**Ionisation energy, surface energy, minimum direct gap and mean nearest-neighbour distance of films that contain calcium**

The following table brings together 15 films that contain calcium, with ionisation energy, surface energy, minimum direct gap and mean nearest-neighbour distance for each, as calculated with r2SCAN in the program VASP.

| crystal | crystal structure | film | ionisation energy (eV) | surface energy (J/m²) | minimum direct gap (eV) | mean nearest-neighbour distance (Å) |
|---|---|---|---|---|---|---|
| Ca2ZnN2(100) | I4/mmm | 3.6 Å | 1.896 | 1.01 | 0.6 | 1.9788 |
| CaLi2SiO4(100) | I-42m | 7.6 Å | 7.216 | 1.23 | 4.2 | 1.7846 |
| Ca2BrN(11-20) | R-3m | 3.7 Å | 2.990 | 0.67 | 1.4 | 2.4017 |
| CaAl2O4(010) | P2_1/m | 7.5 Å | 5.594 | 1.10 | 4.6 | 1.9306 |
| Ca2PbO4(010) | Pbam | 9.7 Å | 5.316 | 1.22 | 2.3 | 2.2056 |
| CsCaBr3(10-10) | P6_3/mmc | 20.0 Å | 6.379 | 0.08 | 4.9 | 3.0686 |
| CaZnF4(001) | I4_1/a | 5.5 Å | 8.508 | 0.59 | 5.8 | 1.9704 |
| CaF2(010) | Pmc2_1 | 4.2 Å | 8.999 | 0.70 | 6.6 | 2.1930 |
| CaZn2P2(10-11) | P-3m1 | 6.1 Å | 5.044 | 1.04 | 1.2 | 2.4256 |
| Ca4Bi2O(100) | I4/mmm | 4.7 Å | 3.349 | 0.75 | 0.9 | 2.6643 |
| CaWO4(101) | I4_1/a | 9.5 Å | 6.357 | 0.70 | 4.7 | 1.8852 |
| CaCuP(11-20) | P6_3/mmc | 4.0 Å | 3.833 | 1.15 | 1.2 | 2.4034 |
| CaAgAs(11-20) | P6_3/mmc | 4.4 Å | 4.135 | 0.85 | 0.7 | 2.7307 |
| Ca2AuBi(110) | Heusler | 5.3 Å | 3.323 | 0.56 | 0.7 | 3.0575 |
| CaI2(001) | Pnnm | 9.1 Å | 6.519 | 0.27 | 4.4 | 3.0401 |

Ca2ZnN2(100) has the lowest ionisation energy in the table (1.896 eV), and CaF2(010) the highest (8.999 eV). There is a general trend linking the two properties. Crystals whose minimum direct gap is larger mostly have an ionisation energy that is higher too. The comparison between Ca2BrN(11-20) and CaAgAs(11-20) breaks the pattern. The minimum direct gap is 1.4 eV for Ca2BrN(11-20) and 0.7 eV for CaAgAs(11-20), but the ionisation energy of Ca2BrN(11-20), 2.990 eV, is lower than the 4.135 eV found for CaAgAs(11-20).